In the table below, 8 crystals that contain germanium are listed together with their band gap on the k-point mesh and volume per atom, which were calculated with PBE+U using VASP. Zero stands for any gap under 0.1 eV.

| crystal | gap on the k-point mesh (eV) | volume per atom (Å³) |
|---|---|---|
| Ba2Eu3Ge7 (P-62m) | 0.0 | 28.5 |
| EuY4Si2Ge2 (Cmce) | 0.0 | 24.7 |
| EuPt2Ge (Pnma) | 0.0 | 19.9 |
| Eu3Al2Ge4O14 (P321) | 0.4 | 13.2 |
| K2Fe2Ge2O7 (Cm) | 1.8 | 13.2 |
| CdCo2GeO5 (P4/nmm) | 1.4 | 12.3 |
| VMn3GeO7 (P6_3) | 1.3 | 12.3 |
| MnNi3Ge2O8 (Pmc2_1) | 1.8 | 11.4 |

Averaged over the 4 crystals that contain europium, the band gap on the k-point mesh is 0.1 eV, and averaged over the others, 1.6 eV. Crystals with a larger volume per atom mostly have a smaller band gap on the k-point mesh. This does not hold for K2Fe2Ge2O7 and VMn3GeO7. The volume per atom of K2Fe2Ge2O7 is larger (13.2 Å³ against 12.3 Å³), but its band gap on the k-point mesh is larger (1.8 eV against 1.3 eV).